## Results for crystals of the Cu3Au type: longitudinal speed of sound and lattice parameter a

The table lists the calculated longitudinal speed of sound and lattice parameter a of 7 crystals of the Cu3Au type. All values were obtained with r2SCAN in the unnamed code.

```json
[
  {"crystal": "Ni3Pd", "longitudinal speed of sound (km/s)": 5.69, "a (Å)": 3.61},
  {"crystal": "CoCu3", "longitudinal speed of sound (km/s)": 5.23, "a (Å)": 3.59},
  {"crystal": "VPt3", "longitudinal speed of sound (km/s)": 4.79, "a (Å)": 3.90},
  {"crystal": "Cu3Pt", "longitudinal speed of sound (km/s)": 4.62, "a (Å)": 3.68},
  {"crystal": "NbPt3", "longitudinal speed of sound (km/s)": 4.55, "a (Å)": 3.97},
  {"crystal": "TaPt3", "longitudinal speed of sound (km/s)": 4.33, "a (Å)": 3.97},
  {"crystal": "ScIn3", "longitudinal speed of sound (km/s)": 3.71, "a (Å)": 4.49}
]
```

In general, a higher longitudinal speed of sound is accompanied by a smaller lattice parameter a. This trend is not followed by Ni3Pd and CoCu3. For Ni3Pd, the longitudinal speed of sound is 5.69 km/s and the lattice parameter a is 3.61 Å, while for CoCu3 they are 5.23 km/s and 3.59 Å. Thus the longitudinal speed of sound of Ni3Pd is higher, but its lattice parameter a is larger. Of the crystals listed, Ni3Pd has the highest longitudinal speed of sound (5.69 km/s) and ScIn3 the lowest longitudinal speed of sound (3.71 km/s).